This table holds calculated electron–phonon coupling constant, product of resistivity and mean free path, formation energy and basal-plane phonon-limited resistivity at 300 K for 9 crystals of space group P4/mmm that contain silver. The calculations used PBEsol and were run in the unnamed plane-wave code.

```
crystal   electron–phonon coupling λ  resistivity × mean free path (×10⁻¹⁶ Ω m²)  formation energy (eV/atom)  basal-plane phonon-limited resistivity at 300 K (μΩ cm)
AgRh3                          0.250                                        6.09                      0.1372                                                     6.57
Cu5Ag                          0.140                                        7.42                      0.0543                                                     2.15
TiAg3                          0.504                                        8.83                      0.0238                                                    19.25
NiCu2Ag                        0.099                                        8.98                      0.1357                                                     3.29
AgAu                           0.144                                        9.42                     -0.0639                                                     2.28
In2Ag                          0.452                                       11.44                     -0.0293                                                     9.73
AgAu2Sn                        0.467                                       11.73                     -0.0958                                                    11.15
Al3Co2Ag                       0.193                                       12.34                     -0.4390                                                    12.21
TiGa2Ag                        0.225                                       13.80                     -0.3342                                                    17.61
```

The product of resistivity and mean free path and the formation energy tend to move in opposite directions in this table. NiCu2Ag and Cu5Ag go against this tendency. NiCu2Ag has the larger product of resistivity and mean free path of the two (8.98 ×10⁻¹⁶ Ω m² against 7.42 ×10⁻¹⁶ Ω m²). Yet its formation energy is higher: 0.1357 eV/atom against 0.0543 eV/atom. TiGa2Ag and AgRh3 mark the two ends of the product of resistivity and mean free path range. The value is 13.80 ×10⁻¹⁶ Ω m² for TiGa2Ag and 6.09 ×10⁻¹⁶ Ω m² for AgRh3.